Calculated minimum direct gap, effective electron mass and mean nearest-neighbour distance of crystals that contain cadmium

Collected here are the minimum direct gap, effective electron mass and mean nearest-neighbour distance of 9 crystals that contain cadmium. None of the values is taken from experiment, since each was obtained in an SCAN calculation with VASP.

```
crystal          structure  minimum direct gap (eV)  electron mass (mₑ)  mean nearest-neighbour distance (Å)
CdSe           zinc blende                    0.931                0.08                               2.6533
Mg2BeCd2HgTe6           Pm                    1.364                0.13                               2.6793
CdS               wurtzite                    1.564                0.15                               2.5382
MgCd2Te3              Imm2                    1.608                0.12                               2.8001
In2CdS4             spinel                    1.834                0.14                               2.5664
KCdHCO3              P-6m2                    1.889                0.36                               1.6548
Mg2BeCd2HgS6            Pm                    2.030                0.23                               2.3509
KCdCClO3             P-6m2                    2.093                0.36                               1.8799
Al2CdS4                I-4                    3.453                0.29                               2.2933
```

The mean nearest-neighbour distance and the effective electron mass broadly move in opposite directions, so that crystals whose mean nearest-neighbour distance is larger usually have a smaller effective electron mass. One pair that departs from this trend is Mg2BeCd2HgTe6 and CdSe. Although the mean nearest-neighbour distance of Mg2BeCd2HgTe6 is larger (2.6793 Å compared with 2.6533 Å), its effective electron mass of 0.13 mₑ is larger than the 0.08 mₑ found for CdSe. At the upper end of the mean nearest-neighbour distance values stands MgCd2Te3 with 2.8001 Å, and at the lower end stands KCdHCO3 with 1.6548 Å.